Here are 11 crystals of space group P4/mmm that contain carbon with their elastic constant C44 and Young's modulus. Every value comes from a SevenNet-l3i5 calculation in SevenNet.

```
crystal    C44 (GPa)  Young's modulus (GPa)
MgScHC          81.2                 210.93
HfTaC2         142.8                 426.16
MgGaHC          39.9                 101.69
SrFeCO2         57.8                 101.96
Mn6GaAuC2        4.6                  73.54
TiMoCN          70.0                 303.60
TiVCN          116.6                 383.76
TaVC2          105.3                 393.78
TiTaC2         150.6                 466.74
HfNbCN         106.3                 351.95
HfTiCN         148.6                 409.84
```

Looking at Young's modulus, the range runs from 73.54 GPa for Mn6GaAuC2 up to 466.74 GPa for TiTaC2. As the elastic constant C44 goes up, the Young's modulus mostly goes up with it.

Compare MgScHC and TiMoCN. The elastic constant C44 of MgScHC is higher (81.2 GPa against 70.0 GPa), but its Young's modulus is lower (210.93 GPa against 303.60 GPa). Split the table: the 3 crystals that contain tantalum average 428.89 GPa in Young's modulus, the remaining ones 242.16 GPa.